The table below lists the maximum atomic spin moment, density of states near the Fermi level and work function of 9 films with (001) faces that contain cobalt, all calculated with PBEsol in VASP.

| crystal | crystal structure | film | max. spin moment of an atom (μB) | DOS within 0.2 eV of the Fermi level (states/eV per atom) | work function (eV) |
|---|---|---|---|---|---|
| Co3Pd2(001) | C2/m | 8.2 Å | 1.94 | 1.179 | 4.51 |
| FeCo2(001) | Cmcm | 4.1 Å | 2.70 | 1.161 | 5.06 |
| Co(001) | fcc | 13.9 Å | 1.80 | 1.163 | 4.76 |
| Fe2CoNi(001) | Cmcm | 8.1 Å | 2.86 | 0.864 | 4.88 |
| FeCo(001) | Cmme | 7.9 Å | 2.58 | 1.385 | 4.93 |
| Al2Co3Si(001) | – | 12 Å, Si at the surface | 0.43 | 0.839 | 5.08 |
| FeCo2Pd2(001) | C2/m | 10.4 Å | 2.83 | 0.964 | 4.83 |
| AlCoRu(001) | – | 8 Å, Ru at the surface | 1.16 | 1.243 | 4.57 |
| AlCo3(001) | – | 8 Å, Al at the surface | 1.54 | 1.178 | 4.73 |

The maximum atomic spin moment is largest for Fe2CoNi(001), at 2.86 μB, and smallest for Al2Co3Si(001), at 0.43 μB. If we sort the crystals by maximum atomic spin moment, their density of states near the Fermi level follows no clear pattern. The 3 crystals that contain aluminium have a mean maximum atomic spin moment of 1.04 μB, the others one of 2.45 μB.